The following table contains the degree of spin polarisation near the Fermi level, density of states near the Fermi level and maximum atomic spin moment of 7 crystals that contain palladium. These values were obtained by calculation with r2SCAN, run in VASP 6.6.1.

```
crystal     structure  degree of spin polarisation (%)  DOS within 0.2 eV of the Fermi level (states/eV per atom)  max. spin moment of an atom (μB)
Ni4PdPt2          R3m                            57.86                                                        0.8                             1.061
CoPd3Ge2         Amm2                            23.16                                                        0.5                             2.011
MnNi6Pd        P4/mmm                            68.75                                                        0.9                             3.667
FeCoPdPt         Pmmm                            43.28                                                        0.5                             3.334
MnFeNiPd         P4mm                            57.99                                                        0.6                             3.898
Fe4Co3Pd         Cmmm                            63.34                                                        0.7                             3.112
CoNi4Pd2Pt       P4mm                            61.78                                                        0.8                             2.149
```

- On the whole, where the density of states near the Fermi level was higher, the degree of spin polarisation near the Fermi level was higher too.
- This tendency did not hold for Ni4PdPt2 and Fe4Co3Pd. Although Ni4PdPt2 had the higher density of states near the Fermi level (0.8 states/eV per atom against 0.7 states/eV per atom), its degree of spin polarisation near the Fermi level of 57.86 % was lower than the 63.34 % of Fe4Co3Pd.
- Averaged over the 4 crystals that contain nickel, the density of states near the Fermi level was 0.8 states/eV per atom, and over the remaining ones 0.6 states/eV per atom.